# Elastic constant C11, minimum optical phonon frequency and shear modulus for a set of crystals that contain oxygen

We calculated the elastic constant C11, minimum optical phonon frequency and shear modulus of 13 crystals that contain oxygen. The method was PET-OMAD-S, and the program was UPET.

```
crystal            C11 (GPa)  min. optical phonon at Γ (cm⁻¹)  shear modulus (GPa)
W2TeO9 (P-3m1)           376                            -30.9               121.31
KNbO2 (P6_3/mmc)         295                             67.4                88.06
WSeO6 (P4mm)             330                           -175.0                66.32
In6MoO12 (R-3)           230                             65.5                64.80
Mg2Pt3O8 (P6_3mc)        295                             62.5                58.34
HfSO (P2_13)             214                            100.9                57.40
LiO (P6_3/mmc)           172                            132.3                54.30
Ba2SnO4 (I4/mmm)         187                             88.4                51.99
NiBiO3 (R3c)             239                             95.0                48.58
TaNbV2O10 (P4)           205                             29.3                47.31
YAlO3 (P3m1)             261                            133.4                31.34
Na2O (Pn-3m)              41                             13.7                17.97
RbO2 (I4/mmm)             36                            144.3                 7.13
```

As a rule, the elastic constant C11 is higher where the shear modulus is higher. The rule does not always hold. Compare LiO and YAlO3: shear modulus 54.30 GPa and 31.34 GPa, elastic constant C11 172 GPa and 261 GPa. Here the crystal with the higher shear modulus has the lower elastic constant C11, against the trend. Of all crystals here, W2TeO9 has the highest shear modulus. Its value is 121.31 GPa. The lowest shear modulus belongs to RbO2, with 7.13 GPa. Look for negative numbers in the frequency column. Each one is an imaginary frequency. A structure with such a frequency is not stable in this form.